**Calculated c-axis phonon-limited electron mobility at 300 K and elastic constant C11 for crystals that contain sulfur**

Using Quantum ESPRESSO and PBEsol, I worked out the c-axis phonon-limited electron mobility at 300 K and elastic constant C11 of 14 crystals that contain sulfur. The results are gathered in the table. The mobility also draws on other calculations: HSE06 bands from VASP, and GGA electron–phonon couplings from Quantum ESPRESSO.

```json
[
  {"crystal": "BeCdSeS", "structure": "R3m", "c-axis phonon-limited electron mobility at 300 K (cm²/(V s))": 472, "C11 (GPa)": 98},
  {"crystal": "RbYS2", "structure": "R-3m", "c-axis phonon-limited electron mobility at 300 K (cm²/(V s))": 28, "C11 (GPa)": 90},
  {"crystal": "Zr2SN2", "structure": "P-3m1", "c-axis phonon-limited electron mobility at 300 K (cm²/(V s))": 127, "C11 (GPa)": 288},
  {"crystal": "RbScS2", "structure": "R-3m", "c-axis phonon-limited electron mobility at 300 K (cm²/(V s))": 28, "C11 (GPa)": 97},
  {"crystal": "SiS2", "structure": "I-42d", "c-axis phonon-limited electron mobility at 300 K (cm²/(V s))": 150, "C11 (GPa)": 54},
  {"crystal": "NaBiS2", "structure": "R-3m", "c-axis phonon-limited electron mobility at 300 K (cm²/(V s))": 23, "C11 (GPa)": 92},
  {"crystal": "KInS2", "structure": "R-3m", "c-axis phonon-limited electron mobility at 300 K (cm²/(V s))": 125, "C11 (GPa)": 88},
  {"crystal": "MgCdS2", "structure": "R3m", "c-axis phonon-limited electron mobility at 300 K (cm²/(V s))": 261, "C11 (GPa)": 90},
  {"crystal": "KBiS2", "structure": "R-3m", "c-axis phonon-limited electron mobility at 300 K (cm²/(V s))": 21, "C11 (GPa)": 81},
  {"crystal": "MgCdS2", "structure": "P3m1", "c-axis phonon-limited electron mobility at 300 K (cm²/(V s))": 224, "C11 (GPa)": 85},
  {"crystal": "AlAgS2", "structure": "P3m1", "c-axis phonon-limited electron mobility at 300 K (cm²/(V s))": 41, "C11 (GPa)": 135},
  {"crystal": "MgCdSeS", "structure": "R3m", "c-axis phonon-limited electron mobility at 300 K (cm²/(V s))": 288, "C11 (GPa)": 82},
  {"crystal": "CdZnS2", "structure": "P-4m2", "c-axis phonon-limited electron mobility at 300 K (cm²/(V s))": 401, "C11 (GPa)": 109},
  {"crystal": "LiScS2", "structure": "R-3m", "c-axis phonon-limited electron mobility at 300 K (cm²/(V s))": 59, "C11 (GPa)": 138}
]
```

The highest elastic constant C11 in the table belongs to Zr2SN2, at 288 GPa, and the lowest to SiS2, at 54 GPa. The elastic constant C11 tells me little about the c-axis phonon-limited electron mobility at 300 K here. The two do not seem to be related in any clear way. Nearly equal elastic constants C11 need not mean similar c-axis phonon-limited electron mobilities at 300 K. BeCdSeS has 98 GPa and 472 cm²/(V s), RbScS2 has 97 GPa and 28 cm²/(V s).